Calculated values, r2SCAN in VASP: maximum gap near the Fermi level and maximum atomic spin moment for 20 point defects in crystals that contain yttrium, one row per crystal.

\begin{tabular}{lrrrr}
\hline
crystal & crystal structure & defect & max. gap near the Fermi level (eV) & max. spin moment of an atom (μB) \\
\hline
YClO & P4/nmm & Cl vacancy, cell of 23 atoms & 3.56 & 0.07 \\
YScAlGaN4 & Pm & N vacancy (next to 2 Ga, 1 Sc and 1 Y), cell of 31 atoms & 0.70 & 0.10 \\
YAl3B4O12 & R32 & Zn-doped, cell of 40 atoms & 5.69 & 0.15 \\
YGa2InN4 & I-4 & Ca-doped, cell of 32 atoms & 1.28 & 0.17 \\
Y3ScO6 & R3 & Ca-doped, cell of 30 atoms & 5.00 & 0.18 \\
LaYGeO5 & Pc & H interstitial, cell of 33 atoms & 2.58 & 0.20 \\
YSiTe3 & – & Y vacancy, sheet, cell of 39 atoms & 1.11 & 0.23 \\
LaYNb2O8 & C2 & 10\% Zr & 4.01 & 0.23 \\
Y2O3 & R-3c & H interstitial, cell of 31 atoms & 2.11 & 0.27 \\
YAsO4 & I4\_1/a & Hf-doped, cell of 24 atoms & 1.93 & 0.28 \\
KYS2 & R-3m & P-doped, cell of 52 atoms & 2.14 & 0.29 \\
Ba2YInTe5 & Cmc2\_1 & Te-on-In antisite, cell of 36 atoms & 0.65 & 0.31 \\
Y2Sc3InN6 & C2/m & Sc vacancy (site 1 of 2), cell of 23 atoms & 0.97 & 0.33 \\
Y2ScIn3N6 & C2 & 16.7\% C & 0.65 & 0.36 \\
BaY2O4 & spinel & Ba vacancy, cell of 27 atoms & 3.47 & 0.40 \\
YPO4 & I4\_1/amd & Y vacancy, cell of 35 atoms & 5.84 & 0.41 \\
Y2Si2O7 & C2/m & 12.5\% Ga & 4.72 & 0.55 \\
LaYTa2O8 & C2 & Y-on-Ta antisite (site 1 of 2), cell of 24 atoms & 4.05 & 0.57 \\
LaYO3 & P3m1 & Y vacancy, cell of 29 atoms & 3.93 & 0.59 \\
YTaO4 & P2/c & 25\% Hf & 3.75 & 0.61 \\
\hline
\end{tabular}

Of all rows, YTaO4 with 25% Hf shows the largest maximum atomic spin moment, at 0.61 μB. The smallest maximum atomic spin moment belongs to the Cl vacancy in YClO, at 0.07 μB. Sorting by the maximum gap near the Fermi level does not bring the maximum atomic spin moment into any recognisable order. Similar maximum gap near the Fermi level, different maximum atomic spin moment: LaYNb2O8 with 10% Zr has 4.01 eV and 0.23 μB, the Y-on-Ta antisite in LaYTa2O8 has 4.05 eV and 0.57 μB.